# Maximum atomic spin moment and lattice parameter a of crystals of space group Fm-3m that contain bromine

VASP 6.6.1 calculations with PBEsol gave the maximum atomic spin moment and lattice parameter a of the 9 crystals of space group Fm-3m that contain bromine set out in the table.

| crystal | max. spin moment of an atom (μB) | a (Å) |
|---|---|---|
| Na2OsBr6 | 1.37 | 10.03 |
| K2OsBr6 | 1.39 | 10.21 |
| Cs2MoBr6 | 1.64 | 10.60 |
| K3MoBr6 | 2.38 | 11.17 |
| K2AgMoBr6 | 2.40 | 10.63 |
| Cs2VPbBr6 | 2.56 | 11.06 |
| Cs3ErBr6 | 2.74 | 12.14 |
| K2CrAgBr6 | 2.92 | 10.46 |
| Cs3HoBr6 | 3.76 | 12.15 |

Lattice parameter a runs from 10.03 Å for Na2OsBr6 up to 12.15 Å for Cs3HoBr6. By and large, the lattice parameter a rises with the maximum atomic spin moment. Crystals whose maximum atomic spin moment is larger tend to have a lattice parameter a that is larger. Compare K2CrAgBr6 and K3MoBr6. Although K2CrAgBr6 has the larger maximum atomic spin moment (2.92 μB, with 2.38 μB for K3MoBr6), its lattice parameter a is smaller, at 10.46 Å against 11.17 Å. Mean lattice parameter a: 11.49 Å for the 4 crystals that contain caesium, 10.50 Å for all the others.